Each row is one of 10 crystals that contain zirconium. The columns give volume per atom and formation energy. Every value was calculated with WC, using Quantum ESPRESSO 7.5.

```
crystal              volume per atom (Å³)  formation energy (eV/atom)
ZrNbN2 (I4_1/amd)                    11.2                     −1.5607
ZrV2 (cubic Laves)                   16.0                      0.0430
ZrTiN2 (P-6m2)                       10.6                     −1.8130
ZrTiC2 (P4/mmm)                      11.5                     −0.8501
ZrMo2 (cubic Laves)                  17.9                     −0.1331
ZrRu2Sn (Heusler)                    16.4                     −0.5978
Sr2ZrTiO6 (Fm-3m)                    12.9                     −3.2843
ZrFe2Sn (Heusler)                    14.6                     −0.2746
ZrNi2Sn (Heusler)                    15.2                     −0.5403
CaZr2PbO6 (Pmm2)                     14.2                     −2.9034
```

The formation energy and the volume per atom tend to rise together. Crystals with a higher formation energy mostly have a larger volume per atom. Compare ZrNbN2 with Sr2ZrTiO6. The formation energy of ZrNbN2 is higher, at −1.5607 eV/atom against −3.2843 eV/atom. The volume per atom of ZrNbN2 is smaller, at 11.2 Å³ against 12.9 Å³. This breaks the trend. The volume per atom spans from 10.6 Å³ for ZrTiN2 to 17.9 Å³ for ZrMo2. A mean volume per atom of 11.7 Å³ holds for the 3 crystals that contain titanium. The remaining ones average 15.1 Å³.